Listed below are 9 tungsten-doped crystals that contain silicon with their substitution energy, density of states near the Fermi level and change in volume per atom, as obtained from PBEsol calculations in VASP.

```
crystal    crystal structure                     defect  substitution energy (eV)  DOS within 0.4 eV of the Fermi level (states/eV per atom)  change in volume (%)
TaNbSi4                   P2  W-doped, cell of 36 atoms                      0.86                                                       0.31                 -0.63
Zr4Co7Si6              Im-3m  W-doped, cell of 34 atoms                      2.41                                                       0.57                 -1.36
HfTaMoSi6                 P2  W-doped, cell of 36 atoms                      0.64                                                       0.29                 -0.60
TiVSi4                P2_1/m  W-doped, cell of 24 atoms                      1.12                                                       0.51                  0.96
Ti3V2Si3            P6_3/mcm  W-doped, cell of 32 atoms                      0.60                                                       0.69                  0.80
Ti5Si3              P6_3/mcm  W-doped, cell of 32 atoms                      0.56                                                       0.71                 -0.22
MoSiGe                  I4mm  W-doped, cell of 27 atoms                      0.54                                                       0.18                  0.08
Ti2Pd3Si2                R3m  W-doped, cell of 28 atoms                      2.96                                                       0.56                 -0.03
Zr3Ti2Si3           P6_3/mcm  W-doped, cell of 32 atoms                      0.63                                                       0.57                 -0.44
```

Among the listed crystals, the density of states near the Fermi level of W-doped Ti5Si3 is highest and that of W-doped MoSiGe is lowest, with 0.71 states/eV per atom and 0.18 states/eV per atom respectively. When the crystals are ordered by density of states near the Fermi level, the values of the substitution energy show no clear trend.